Maximum shift of a host atom and defect formation energy for a set of point defects in crystals that contain nitrogen

For 8 point defects in crystals that contain nitrogen, the maximum shift of a host atom and defect formation energy were calculated with PET-OMat-S, using UPET 0.3.1. The values are given in the table below.

\begin{tabular}{lrrrr}
\hline
crystal & crystal structure & defect & max. shift of a host atom (Å) & defect formation energy (eV) \\
\hline
Ga3In2N5 & R3m & N vacancy (site 5 of 5), cell of 29 atoms & 0.1 & 2.6 \\
ScAl2InN4 & Pm & Sc interstitial, cell of 33 atoms & 0.9 & 2.5 \\
Si3N4 & P31c & H interstitial, cell of 29 atoms & 0.2 & 1.6 \\
ScIn3N4 & Pm-3m & Sc interstitial, cell of 33 atoms & 2.1 & 4.2 \\
AlGaAsN & P3m1 & Al vacancy, cell of 35 atoms & 0.5 & 0.9 \\
Ti2NbCN2 & P3m1 & Nb vacancy, cell of 23 atoms & 0.1 & 3.0 \\
TiMoN2 & P-3m1 & Mo vacancy, cell of 35 atoms & 0.3 & 1.3 \\
Ti3CN2 & P-3m1 & N vacancy, cell of 23 atoms & 0.1 & 2.7 \\
\hline
\end{tabular}

Averaged over the 3 crystals that contain indium, the maximum shift of a host atom is 1.0 Å, and averaged over the others, 0.2 Å. No clear relation between the maximum shift of a host atom and the defect formation energy is seen in this table.

For the defect energies, neutral defects were assumed, and atoms were taken as exchanged with the pure elements.